### Computed band gaps, crystals of space group P-6m2

I ran PBEsol0 calculations in VASP 6.6.1 for 11 crystals of space group P-6m2 and collected their band gaps in the table below. Structure relaxation was done earlier, with PBEsol. The mean atomic mass column comes straight from the formula, not from the calculations.

\begin{tabular}{lrr}
\hline
crystal & band gap (eV) & mean atomic mass (u) \\
\hline
MgSc2SnO6 & 3.2 & 32.9 \\
Y2ScAlO6 & 5.6 & 34.6 \\
Sc2ZnSnO6 & 2.3 & 37.0 \\
Sc2GaInO6 & 4.6 & 37.0 \\
Sc2CdSnO6 & 0.6 & 41.7 \\
Na6BiP & 1.0 & 47.2 \\
CaCdAsCl & 1.4 & 65.7 \\
GaInBi2O6 & 3.0 & 69.8 \\
CaCdAsBr & 1.1 & 76.8 \\
CaCdAsI & 0.4 & 88.6 \\
Cs2YAsSe & 0.9 & 101.7 \\
\hline
\end{tabular}

The band gap ranges from 0.4 eV for CaCdAsI to 5.6 eV for Y2ScAlO6. On the whole, the band gap is smaller where the mean atomic mass is higher. I note GaInBi2O6 against Sc2CdSnO6 as an exception: the mean atomic mass is 69.8 u vs. 41.7 u, so the mean atomic mass of GaInBi2O6 is higher, while its band gap, 3.0 eV, is larger than the 0.6 eV I get for Sc2CdSnO6. In the series CaCdAsCl 1.4 eV, CaCdAsBr 1.1 eV, CaCdAsI 0.4 eV, where one element is replaced by the next one down its group, the band gap decreases each time.